We calculated outward shift of the neighbours and gap between filled and empty levels for 10 point defects in crystals that contain tin with PBE+D3(BJ), using GPAW 26.7.0. The table gives the results.

| crystal | crystal structure | defect | mean outward shift of neighbours (Å) | gap between filled and empty levels (eV) |
|---|---|---|---|---|
| TiSnSeS3 | P3m1 | Se-on-Ti antisite, cell of 24 atoms | 0.04 | 0.2 |
| TiSnSe4 | P3m1 | Se-on-Sn antisite, cell of 24 atoms | -0.03 | 0.0 |
| HfSnSe2S2 | P3m1 | Sn-on-Hf antisite, cell of 24 atoms | 0.04 | 0.0 |
| Sn4Se7S | Pm | S-on-Sn antisite (site 3 of 4), cell of 24 atoms | -0.08 | 0.5 |
| Hf3SnS8 | P-3m1 | Hf vacancy (site 1 of 2), cell of 35 atoms | -0.26 | 0.8 |
| GeSnSe3S | P3m1 | Se vacancy (site 3 of 3), cell of 23 atoms | 0.14 | 0.0 |
| TiSnS4 | P-3m1 | S-on-Sn antisite, cell of 24 atoms | -0.10 | 0.3 |
| ZrSnSeS3 | P3m1 | Se vacancy, cell of 23 atoms | -0.01 | 0.2 |
| Sn2Se3S | C2/m | Se vacancy (site 3 of 3), cell of 23 atoms | 0.02 | 0.2 |
| SnSeS | P3m1 | Sn-on-Se antisite, cell of 27 atoms | 0.01 | 0.0 |

The outward shift of the neighbours is largest for the Se vacancy in GeSnSe3S, at 0.14 Å, and smallest for the Hf vacancy in Hf3SnS8, at -0.26 Å. The gap between filled and empty levels and the outward shift of the neighbours largely run against each other: a larger gap between filled and empty levels usually comes with a smaller outward shift of the neighbours. The Se-on-Ti antisite in TiSnSeS3 departs from this. Its gap between filled and empty levels is larger than that of the Se-on-Sn antisite in TiSnSe4 (0.2 eV against 0.0 eV), yet its outward shift of the neighbours is larger (0.04 Å against -0.03 Å).